### Calculated electron affinity, ionisation energy and band gap for films with (100) faces

Calculations with r2SCAN+SOC in the unnamed plane-wave code supplied the electron affinity, ionisation energy and band gap shown for the 6 films with (100) faces in this table. The geometries are taken from an earlier relaxation carried out with PBEsol.

| crystal | crystal structure | film | electron affinity (eV) | ionisation energy (eV) | band gap (eV) |
|---|---|---|---|---|---|
| ThAgPO(100) | – | 8 Å, Th at the surface | 3.08 | 3.26 | 0.2 |
| ThZrAg2P2O2(100) | – | 8 Å, Zr at the surface | 3.63 | 3.95 | 0.3 |
| ThHfAg2P2O2(100) | – | 8 Å, Hf at the surface | 3.61 | 4.06 | 0.4 |
| Ga3Bi2P(100) | Imm2 | 8.5 Å | 3.77 | 4.40 | 0.6 |
| Mg3Zn2HgO6(100) | C2 | 9.8 Å | 4.41 | 6.10 | 1.7 |
| ZrHfO4(100) | I-4m2 | 8.0 Å | 2.52 | 7.03 | 4.5 |

The electron affinity ranges from 2.52 eV for ZrHfO4(100) to 4.41 eV for Mg3Zn2HgO6(100). Across these crystals, knowing the band gap says little about the electron affinity.